Results of a calculation of static permittivity, band gap and refractive index for crystals that contain magnesium

The table below lists the static permittivity, band gap and refractive index of 6 crystals that contain magnesium, all of which were calculated with PBEsol in VASP 6.6.1.

| crystal | static relative permittivity | band gap (eV) | long-wavelength refractive index |
|---|---|---|---|
| Mg3ZnS4 (C2/m) | 22.1 | 1.7 | 2.52 |
| MgV2O6 (Amm2) | 13.3 | 1.9 | 1.90 |
| MgZn3Cd2S6 (P31m) | 8.8 | 1.7 | 2.40 |
| Mg5ZnS6 (P31m) | 7.1 | 3.1 | 2.09 |
| Mg3TeSe2 (Cmc2_1) | 7.7 | 2.4 | 2.26 |
| Mg3ZnO4 (Cmmm) | 12.7 | 3.3 | 1.90 |

The band gap and the refractive index broadly move in opposite directions, so that crystals whose band gap is larger usually have a lower refractive index. Not all crystals follow the trend, as Mg5ZnS6 and MgV2O6 show. The band gap is larger for Mg5ZnS6 (3.1 eV versus 1.9 eV), but the refractive index of Mg5ZnS6, 2.09, is higher than that of MgV2O6, 1.90.